Crystals of space group Imm2 that contain carbon and their computed density of states near the Fermi level and lattice parameter a

Below are density of states near the Fermi level and lattice parameter a of 8 crystals of space group Imm2 that contain carbon. They come from r2SCAN calculations run in VASP. No calculation was needed for the mean atomic mass. The formula gives it. These results do not tell us whether every crystal here can be made. Some of them exist only on paper.

```json
[
  {"crystal": "Hf2Ti3C2N3", "mean atomic mass (u)": 56.7, "DOS within 0.2 eV of the Fermi level (states/eV per atom)": 0.329, "a (Å)": 3.1203},
  {"crystal": "GeSn5C4", "mean atomic mass (u)": 71.4, "DOS within 0.2 eV of the Fermi level (states/eV per atom)": 0.051, "a (Å)": 3.6942},
  {"crystal": "Ti2Mo2CN3", "mean atomic mass (u)": 42.7, "DOS within 0.2 eV of the Fermi level (states/eV per atom)": 0.347, "a (Å)": 2.8953},
  {"crystal": "Si3Ge4Sn2C", "mean atomic mass (u)": 62.4, "DOS within 0.2 eV of the Fermi level (states/eV per atom)": 0.094, "a (Å)": 3.8796},
  {"crystal": "ZrHfTa2NbC5", "mean atomic mass (u)": 78.5, "DOS within 0.2 eV of the Fermi level (states/eV per atom)": 0.298, "a (Å)": 3.2146},
  {"crystal": "Si4GeC", "mean atomic mass (u)": 32.8, "DOS within 0.2 eV of the Fermi level (states/eV per atom)": 0.015, "a (Å)": 3.6308},
  {"crystal": "TiTa2W2C5", "mean atomic mass (u)": 83.8, "DOS within 0.2 eV of the Fermi level (states/eV per atom)": 0.395, "a (Å)": 3.1088},
  {"crystal": "Si2C", "mean atomic mass (u)": 22.7, "DOS within 0.2 eV of the Fermi level (states/eV per atom)": 0.125, "a (Å)": 3.2088}
]
```

The lattice parameter a and the density of states near the Fermi level tend to move in opposite directions. The tendency does not hold for Si3Ge4Sn2C and Si4GeC. Si3Ge4Sn2C has a larger lattice parameter a (3.8796 Å vs. 3.6308 Å). Its density of states near the Fermi level is nonetheless higher (0.094 states/eV per atom vs. 0.015 states/eV per atom).